# Worked example: density and density of states near the Fermi level of crystals of the CsCl type

The values in the table are not measured but calculated: density and density of states near the Fermi level for 7 crystals of the CsCl type, obtained with vdW-DF-cx in SIESTA.

| crystal | density (g/cm³) | DOS within 0.2 eV of the Fermi level (states/eV per atom) |
|---|---|---|
| FeRh | 9.97 | 1.1 |
| RuMo | 11.07 | 2.2 |
| HfIn | 11.39 | 1.2 |
| ZrOs | 13.54 | 0.2 |
| TiOs | 13.66 | 0.2 |
| CuAu | 14.96 | 0.3 |
| HfOs | 18.13 | 0.1 |

The density ranges from 9.97 g/cm³ for FeRh up to 18.13 g/cm³ for HfOs. Here the density and the density of states near the Fermi level tend to move in opposite directions. A case that runs against it is CuAu, whose density of 14.96 g/cm³ exceeds the 13.54 g/cm³ of ZrOs, while its density of states near the Fermi level of 0.3 states/eV per atom is higher than the value for ZrOs, 0.2 states/eV per atom.